Crystals with the cubic perovskite structure, calculated mean nearest-neighbour distance and bulk modulus

The table below lists the mean nearest-neighbour distance and bulk modulus of 9 crystals with the cubic perovskite structure, calculated with RPBE in SIESTA.

| crystal | mean nearest-neighbour distance (Å) | bulk modulus (GPa) |
|---|---|---|
| ZrGeO3 | 2.2516 | 156.8 |
| ZrSnO3 | 2.2741 | 147.2 |
| SrZrO3 | 2.2787 | 142.5 |
| RbNiF3 | 2.2691 | 69.1 |
| CsHgCl3 | 2.9349 | 34.9 |
| SrTiO3 | 2.1472 | 150.8 |
| RbCdF3 | 2.4630 | 46.8 |
| CsCdCl3 | 2.9221 | 28.2 |
| RbHgF3 | 2.5231 | 54.2 |

As a rule, the bulk modulus tends to be lower where the mean nearest-neighbour distance is larger. Compare ZrGeO3 and SrTiO3: ZrGeO3 has a larger mean nearest-neighbour distance, 2.2516 Å against 2.1472 Å, and still its bulk modulus of 156.8 GPa is higher than the 150.8 GPa of SrTiO3. The largest mean nearest-neighbour distance belongs to CsHgCl3, at 2.9349 Å. The smallest belongs to SrTiO3, at 2.1472 Å.